## Calculated density of states near the Fermi level and change in volume per atom for point defects in crystals that contain germanium

This page collects calculated values of density of states near the Fermi level and change in volume per atom for 14 point defects in crystals that contain germanium. All calculations were carried out in CP2K with rev-vdW-DF2.

| crystal | crystal structure | defect | DOS within 0.4 eV of the Fermi level (states/eV per atom) | change in volume (%) |
|---|---|---|---|---|
| LaIrGe3 | I4mm | Sb-doped, cell of 25 atoms | 0.3 | 1.99 |
| Ca2Ge2Sn | P4/mbm | 25% Sb | 0.4 | 5.06 |
| Ge5Sn3 | R3 | Si-doped, cell of 32 atoms | 0.4 | -0.49 |
| Si2GeC | R3m | P-doped, cell of 28 atoms | 0.2 | 5.40 |
| LaAl2Ge2 | P-3m1 | Lu-doped, cell of 30 atoms | 0.3 | -1.81 |
| SiGe5Sn4 | R3m | 20% N | 0.3 | -6.88 |
| Hf4Ni7Ge6 | Im-3m | 7.14% Pd | 0.7 | 1.04 |
| SiGe2Sn | R3m | Ga-doped, cell of 28 atoms | 0.1 | -2.01 |
| W3MoSi4Ge4 | I4mm | 25% In | 0.3 | 5.52 |
| TiTaSiGe | Pmm2 | 25% Al | 0.5 | -0.19 |
| TiSiGe | Imm2 | 11.1% Al | 0.6 | 0.06 |
| Ge2Sb2Te5 | P-3m1 | Lu-doped, cell of 36 atoms | 0.2 | 0.00 |
| Si5Ge3Sn3C5 | Pm | 20% B | 0.1 | 1.50 |
| GeSnTe2 | Pmn2_1 | 12.5% Bi | 0.1 | -0.86 |

The density of states near the Fermi level and the change in volume per atom appear to be unrelated for the crystals considered here. The change in volume per atom is largest for W3MoSi4Ge4 with 25% In and smallest for SiGe5Sn4 with 20% N, with values of 5.52 % and -6.88 % respectively.